**Fermi velocity and density of crystals that contain silver**

In this section I turn to 7 crystals that contain silver. Their Fermi velocity and density, as listed below, come from calculations with PBEsol that I carried out in VASP. I have included the mean atomic mass for reference. It is taken from the formula, not computed.

```
crystal   structure  mean atomic mass (u)  mean Fermi velocity (×10⁵ m/s)  density (g/cm³)
LiAgSe       P4/mmm                  64.6                             5.0            4.669
Cu3Ag        I4/mmm                  74.6                            11.0            9.732
YAgTeO          R3m                  85.1                             2.5            7.029
MgAgPdSn      F-43m                  89.3                            10.8            8.480
NbAg        WC type                 100.4                             5.5            9.807
MgZnAgPb      F-43m                 101.2                            10.6            8.175
CuAgAu2     Heusler                 141.3                            12.4           15.012
```

The Fermi velocity ranges from 2.5 ×10⁵ m/s for YAgTeO to 12.4 ×10⁵ m/s for CuAgAu2. There is a tendency, though not a strict one, for the density to increase with the Fermi velocity. I note an exception in MgAgPdSn and NbAg. Although MgAgPdSn has a higher Fermi velocity (10.8 ×10⁵ m/s) than NbAg (5.5 ×10⁵ m/s), its density of 8.480 g/cm³ is lower than the 9.807 g/cm³ found for NbAg.